**Crystals of three elements, calculated band gap and net spin moment per atom**

The band gap and net spin moment per atom below were calculated for 7 crystals of three elements with HSE03, using VASP. All crystal structures had first been relaxed with PBEsol. Mean atomic masses are fixed by the formulas and need no calculation.

```
crystal   structure  band gap (eV)  mean atomic mass (u)  net moment per atom (μB)
LiCrO2         R-3m           3.80                 22.73                      0.75
MgCoO2       Pmn2_1           2.49                 28.81                      0.75
NbCrO4       I4_1md           2.98                 34.82                      0.50
NiSb2O6       P-31m           2.85                 44.25                      0.22
FeSbO3          R3c           2.60                 45.12                      0.00
Cs2MnCl6      Fm-3m           1.95                 59.27                      0.33
Eu2TeS       P4/mmm           0.00                115.90                      3.50
```

Of all entries, LiCrO2 has the largest band gap (3.80 eV) and Eu2TeS the smallest (0.00 eV). As mean atomic mass rises, band gap mostly falls. Against this tendency, the mean atomic mass of NiSb2O6 exceeds that of MgCoO2 (44.25 u against 28.81 u), while its band gap is larger: 2.85 eV against 2.49 eV.